### Comparison of density of states near the Fermi level, lattice parameter a and formation energy across crystals of space group P4/mmm

Below are the density of states near the Fermi level, lattice parameter a and formation energy of 7 crystals of space group P4/mmm. Every value was computed with vdW-DF3-opt1 using Quantum ESPRESSO.

| crystal | DOS within 0.2 eV of the Fermi level (states/eV per atom) | a (Å) | formation energy (eV/atom) |
|---|---|---|---|
| Nb5Mo3 | 0.773 | 3.2164 | −0.11 |
| InMo3 | 0.664 | 3.3184 | 0.27 |
| Ti3In | 1.695 | 3.3136 | −0.10 |
| Ta5Mo3 | 0.861 | 3.2112 | −0.17 |
| Ta3In | 0.565 | 3.4176 | 0.05 |
| Nb3In | 0.642 | 3.4115 | −0.03 |
| PtRu | 1.373 | 2.7108 | 0.08 |

In this set, PtRu has the smallest lattice parameter a, at 2.7108 Å, and Ta3In the largest lattice parameter a, at 3.4176 Å. Broadly speaking, crystals whose lattice parameter a is larger mostly have a lower density of states near the Fermi level. Comparing Ti3In and Ta5Mo3 shows an exception. The lattice parameter a is larger for Ti3In (3.3136 Å) than for Ta5Mo3 (3.2112 Å). The density of states near the Fermi level, however, is higher for Ti3In (1.695 states/eV per atom) than for Ta5Mo3 (0.861 states/eV per atom). The lattice parameter a of InMo3 and of Ti3In is nearly identical, at 3.3184 Å and 3.3136 Å, yet the density of states near the Fermi level is 0.664 states/eV per atom for InMo3 and 1.695 states/eV per atom for Ti3In.